The lattice parameter c and density of crystals of space group Fmm2 that contain tellurium

Using GPAW 26.7.0 with r2SCAN, the lattice parameter c and density were calculated for each of 12 crystals of space group Fmm2 that contain tellurium, and the table records the results.

```
crystal,c (Å),density (g/cm³)
Pb8Te7Se,15.5808,7.9
Hg2Pb2TeSe3,13.5305,6.8
Hg2Pb2Te3Se,14.0664,6.7
Ag2HgSnTe2S2,12.3206,6.1
Ga2In2Te3Se,11.5779,5.8
In4TeSe2S,11.6350,5.6
Ga4GeSb2Te,12.0851,5.4
Ga4TeSeS2,11.5208,4.7
Mg2Zn2Te3Se,12.4067,4.6
Na2HgSnTe2S2,13.7723,4.4
K2HgSnTe2S2,15.6089,4.0
Cs4Si3Te3,16.7377,3.8
```

Sorting the crystals by lattice parameter c left their density values in no recognisable order. We split the table into the 3 crystals that contain lead and the others. The mean density was 7.1 g/cm³ for the first group and 4.9 g/cm³ for the second. Of all entries, Pb8Te7Se had the highest density (7.9 g/cm³) and Cs4Si3Te3 the lowest density (3.8 g/cm³). Calculations of this kind did not show whether all of these crystals can be made, and some of them exist only on paper.